**Table of crystals that contain oxygen with band gap, volume per atom and density**

This table covers 6 crystals that contain oxygen. It shows the band gap, volume per atom and density of each. The values were computed with PBE+D3(BJ)+SOC, using the unnamed plane-wave code.

```
crystal,structure,band gap (eV),volume per atom (Å³),density (g/cm³)
SiO2,P4_2/mnm,5.303,7.90,4.208
GeO2,P4_2/mnm,1.409,9.58,6.044
TiO2,P4_2/mnm,1.868,10.46,4.228
SnO2,P4_2/mnm,0.845,12.37,6.745
ZrO2,P4_2/mnm,3.604,12.87,5.298
WSiO5,I4mm,1.598,14.84,4.666
```

Crystals with a higher density mostly have a smaller band gap. This is a tendency, not a strict rule. Compare ZrO2 with TiO2. The density is higher for ZrO2, at 5.298 g/cm³ against 4.228 g/cm³. The band gap of ZrO2, 3.604 eV, is nevertheless larger than that of TiO2, 1.868 eV.